Using GPAW, we computed the ionisation energy and band gap of 7 films that contain tellurium at the rSCAN level. The results are listed in the table. The geometries underlying these results were relaxed with PBE in a preceding step.

\begin{tabular}{lrrrr}
\hline
crystal & crystal structure & film & ionisation energy (eV) & band gap (eV) \\
\hline
BeTe(10-10) & wurtzite & 13.8 Å & 5.5 & 2.4 \\
Cd2TeS(11-20) & R3m & 4.4 Å & 6.0 & 2.4 \\
ZnCd3Te2Se2(010) & Cm & 4.4 Å & 5.9 & 2.3 \\
ZnTe(110) & zinc blende & 10.9 Å & 5.5 & 2.1 \\
GaCuTe2(11-20) & R-3m & 4.0 Å & 5.4 & 1.5 \\
Ge2TeS(010) & Cm & 4.0 Å & 5.3 & 1.2 \\
Te5Se(100) & P2 & 17.4 Å & 5.2 & 0.5 \\
\hline
\end{tabular}

A higher ionisation energy is, for most of the crystals, accompanied by a larger band gap. This trend is not without exceptions. ZnCd3Te2Se2(010) has a higher ionisation energy than BeTe(10-10) (5.9 eV against 5.5 eV), yet its band gap is smaller (2.3 eV against 2.4 eV).